Table of change in volume per atom and distance to the site's neighbours for silicon-doped crystals

The table lists the change in volume per atom and distance to the site's neighbours of 10 silicon-doped crystals, calculated with SevenNet-0+D3(BJ) in SevenNet.

```json
[
  {"crystal": "Bi2Te2S", "crystal structure": "R-3m", "defect": "Si-doped, cell of 35 atoms", "change in volume (%)": -1.4, "mean distance to neighbours (Å)": 2.93},
  {"crystal": "YSc5In2N8", "crystal structure": "R3m", "defect": "Si-doped, cell of 48 atoms", "change in volume (%)": 4.5, "mean distance to neighbours (Å)": 2.63},
  {"crystal": "Al3Ga4Sb7", "crystal structure": "R3m", "defect": "Si-doped, cell of 42 atoms", "change in volume (%)": -0.1, "mean distance to neighbours (Å)": 2.63},
  {"crystal": "RbZn4As3", "crystal structure": "P4/mmm", "defect": "Si-doped, cell of 32 atoms", "change in volume (%)": -1.6, "mean distance to neighbours (Å)": 2.54},
  {"crystal": "AlGa5In2Se8", "crystal structure": "P3m1", "defect": "Si-doped, cell of 64 atoms", "change in volume (%)": -0.4, "mean distance to neighbours (Å)": 2.42},
  {"crystal": "Ga4Se3S", "crystal structure": "P3m1", "defect": "Si-doped, cell of 32 atoms", "change in volume (%)": -1.0, "mean distance to neighbours (Å)": 2.39},
  {"crystal": "AlGa2AsP2", "crystal structure": "P3m1", "defect": "Si-doped, cell of 24 atoms", "change in volume (%)": -1.1, "mean distance to neighbours (Å)": 2.34},
  {"crystal": "Ga5InP6", "crystal structure": "Pmm2", "defect": "Si-doped, cell of 24 atoms", "change in volume (%)": -1.1, "mean distance to neighbours (Å)": 2.28},
  {"crystal": "Al5HO8", "crystal structure": "P6_3mc", "defect": "Si-doped, cell of 28 atoms", "change in volume (%)": -0.7, "mean distance to neighbours (Å)": 1.83},
  {"crystal": "AlN", "crystal structure": "R3m", "defect": "Si-doped, +2.25% biaxial strain in the (111) plane, cell of 32 atoms", "change in volume (%)": 0.0, "mean distance to neighbours (Å)": 1.80}
]
```

Among the crystals listed, Si-doped Bi2Te2S has the largest distance to the site's neighbours, at 2.93 Å, and Si-doped AlN the smallest distance to the site's neighbours, at 1.80 Å. In these crystals, the distance to the site's neighbours and the change in volume per atom do not appear to be related in any clear way. Of the entries, 5 contain aluminium. Their distance to the site's neighbours averages 2.20 Å, against 2.55 Å for the others.